## Data set: minimum direct gaps of crystals that contain selenium

For 15 crystals that contain selenium, we report the minimum direct gaps as obtained from calculations with PW91, run in GPAW 26.7.0. The calculations start from crystal structures that had previously been relaxed with PBE. The mean atomic mass is included for reference and comes from the formula, not from the calculations. Calculations of this kind do not show whether all of these crystals can actually be made, and some of them exist only on paper.

| crystal | structure | minimum direct gap (eV) | mean atomic mass (u) |
|---|---|---|---|
| GeSn2Te2Se | P2_1/m | 0.298 | 107.37 |
| Cd5Te3Se2 | Cm | 0.357 | 110.28 |
| MgPbSeS | Pmm2 | 0.418 | 85.63 |
| Pb3Se2S | Immm | 0.483 | 135.27 |
| Pb3TeSe2 | Immm | 0.499 | 151.19 |
| ZnCd3Se4 | Cm | 0.582 | 89.81 |
| GaTlSe2 | I222 | 0.588 | 108.01 |
| Cd5PbSe6 | P3m1 | 0.775 | 103.59 |
| CdPb5Se2S4 | C2/m | 0.884 | 119.55 |
| ZrCdSeC | P3m1 | 1.109 | 73.65 |
| Zn3SeS2 | P3m1 | 1.314 | 56.54 |
| Bi2SeO2 | I4/mmm | 1.315 | 105.79 |
| MgZn3Se2S2 | P3m1 | 1.401 | 55.31 |
| KNbCu2Se4 | Ama2 | 1.456 | 71.87 |
| MgZnSe2 | P3m1 | 1.514 | 61.91 |

Looking at the mean atomic mass and the minimum direct gap side by side, one tends to fall as the other rises: a higher mean atomic mass mostly comes with a smaller minimum direct gap. Set against MgPbSeS, CdPb5Se2S4 breaks the pattern: with 119.55 u its mean atomic mass is higher than the 85.63 u of MgPbSeS, but with 0.884 eV its minimum direct gap is larger than the 0.418 eV of MgPbSeS.